We report the distance to the site's neighbours and change in volume per atom of 8 ruthenium-doped crystals. All values were computed with HSE06 in the unnamed plane-wave code.

```json
[
  {"crystal": "HfSiO4", "crystal structure": "I4_1/amd", "defect": "Ru-doped, cell of 48 atoms", "mean distance to neighbours (Å)": 1.84, "change in volume (%)": 1.9},
  {"crystal": "LiLa2FeO6", "crystal structure": "R-3", "defect": "Ru-doped, cell of 40 atoms", "mean distance to neighbours (Å)": 1.92, "change in volume (%)": 1.9},
  {"crystal": "InN", "crystal structure": "wurtzite", "defect": "Ru-doped, cell of 48 atoms", "mean distance to neighbours (Å)": 1.96, "change in volume (%)": -0.4},
  {"crystal": "ZrO2", "crystal structure": "P2_1/c", "defect": "Ru-doped, cell of 24 atoms", "mean distance to neighbours (Å)": 2.14, "change in volume (%)": -1.0},
  {"crystal": "NbN", "crystal structure": "WC type", "defect": "Ru-doped, cell of 36 atoms", "mean distance to neighbours (Å)": 2.31, "change in volume (%)": -0.2},
  {"crystal": "InCuSe2", "crystal structure": "I-42d", "defect": "Ru-doped, cell of 32 atoms", "mean distance to neighbours (Å)": 2.42, "change in volume (%)": -2.0},
  {"crystal": "PbSe", "crystal structure": "rock salt", "defect": "Ru-doped, cell of 54 atoms", "mean distance to neighbours (Å)": 2.63, "change in volume (%)": -1.8},
  {"crystal": "Ag", "crystal structure": "fcc", "defect": "Ru-doped, cell of 27 atoms", "mean distance to neighbours (Å)": 2.88, "change in volume (%)": -1.2}
]
```

In most cases, the crystals with a larger change in volume per atom have a smaller distance to the site's neighbours. An exception appears for Ru-doped Ag and Ru-doped InCuSe2. Their changes in volume per atom are -1.2 % and -2.0 %, so the change in volume per atom of Ru-doped Ag is larger. Their distances to the site's neighbours are 2.88 Å and 2.42 Å, so the distance to the site's neighbours of Ru-doped Ag is larger. The mean change in volume per atom is 0.9 % over the 3 crystals that contain oxygen. It is -1.1 % over the remaining crystals.